### Computed values of density and elastic constant C13 in crystals of space group I-4m2

The workflow computed density and elastic constant C13 for 10 crystals of space group I-4m2. It used SevenNet-l3i5+D3(BJ) as the method and SevenNet as the program. The results are collected in the following table.

```json
[
  {"crystal": "Hf2SiSnO8", "density (g/cm³)": 7.273, "C13 (GPa)": 133.73},
  {"crystal": "Hf2SiGeO8", "density (g/cm³)": 7.203, "C13 (GPa)": 147.04},
  {"crystal": "ZrHfGe2O8", "density (g/cm³)": 6.348, "C13 (GPa)": 139.15},
  {"crystal": "HfSi2SnO8", "density (g/cm³)": 6.153, "C13 (GPa)": 143.77},
  {"crystal": "ZrHfSiGeO8", "density (g/cm³)": 6.039, "C13 (GPa)": 144.56},
  {"crystal": "NbInSiGeO8", "density (g/cm³)": 5.353, "C13 (GPa)": 144.52},
  {"crystal": "Zn5TeSe2S2", "density (g/cm³)": 5.008, "C13 (GPa)": 59.18},
  {"crystal": "Zr2SiGeO8", "density (g/cm³)": 4.910, "C13 (GPa)": 143.61},
  {"crystal": "Ti2SiGeO8", "density (g/cm³)": 4.387, "C13 (GPa)": 177.80},
  {"crystal": "Mg7Se2S5", "density (g/cm³)": 2.489, "C13 (GPa)": 50.24}
]
```

No clear tendency links the elastic constant C13 to the density in these data. Going down the group in the series Ti2SiGeO8 177.80 GPa, Zr2SiGeO8 143.61 GPa, Hf2SiGeO8 147.04 GPa, the elastic constant C13 goes up at some steps and down at others. The mean elastic constant C13 is 147.86 GPa for the 7 crystals that contain silicon and 82.86 GPa for all others.